Listed are 13 crystals that contain indium and their minimum direct gap and volume per atom. The calculations used PBE and were carried out in VASP. The mean atomic mass comes from the formula alone, not from the calculations.

| crystal | structure | minimum direct gap (eV) | volume per atom (Å³) | mean atomic mass (u) |
|---|---|---|---|---|
| CsInTeSe | Fmmm | 1.52 | 38.742 | 114 |
| Li2ScInI6 | Fm-3m | 1.69 | 46.441 | 94 |
| InBiSO2 | I4mm | 0.86 | 17.236 | 78 |
| AlIn3AsP3 | R3m | 0.76 | 25.593 | 67 |
| Ga3InAsP3 | P3m1 | 0.56 | 22.941 | 61 |
| Cs2LiInCl6 | Fm-3m | 2.77 | 28.816 | 60 |
| Ga2InP3 | Imm2 | 1.03 | 22.589 | 58 |
| Ba2NbInO6 | Amm2 | 2.81 | 15.211 | 58 |
| ScIn3N4 | P-43m | 1.06 | 15.717 | 56 |
| Y3AlInN5 | Cm | 1.89 | 14.067 | 48 |
| AlInCu2O4 | P2/m | 1.03 | 12.199 | 42 |
| ScInO3 | P2/m | 1.40 | 12.219 | 42 |
| Al3In2N5 | R-3m | 2.11 | 10.252 | 38 |

Among these crystals, Li2ScInI6 has the largest volume per atom (46.441 Å³) and Al3In2N5 the smallest volume per atom (10.252 Å³). Crystals with a larger volume per atom tend to have a higher mean atomic mass as well. Not every crystal fits. Cs2LiInCl6 has the larger volume per atom (28.816 Å³, against 17.236 Å³ for InBiSO2) but the lower mean atomic mass (60 u, against 78 u). Crystals that contain nitrogen, 3 in all, average 13.345 Å³ in volume per atom, against 24.199 Å³ for the rest.